We computed the minimum direct gap and effective hole mass of 10 crystals of space group P-6m2 with LDA in VASP. The values are listed below.

```
crystal    minimum direct gap (eV)  hole mass (mₑ)
AlGaIn2S6                     0.42             0.8
AlBAsN                        0.57             0.1
GaInSeS                       0.62             0.4
YZn3As2P                      0.69             0.1
MoTeSe                        0.72             0.7
MgCdPF                        0.97             0.7
WSeS                          1.06             0.7
Lu2GaInO6                     2.33             1.2
Ca2IBr3                       3.04             2.1
Lu2YGaO6                      3.18             2.0
```

Looking down the table, one sees that the effective hole mass mostly follows the minimum direct gap: crystals with a larger minimum direct gap usually have a larger effective hole mass. YZn3As2P is an exception to this trend: its minimum direct gap is larger than that of AlGaIn2S6 (0.69 eV against 0.42 eV), yet its effective hole mass is smaller (0.1 mₑ against 0.8 mₑ).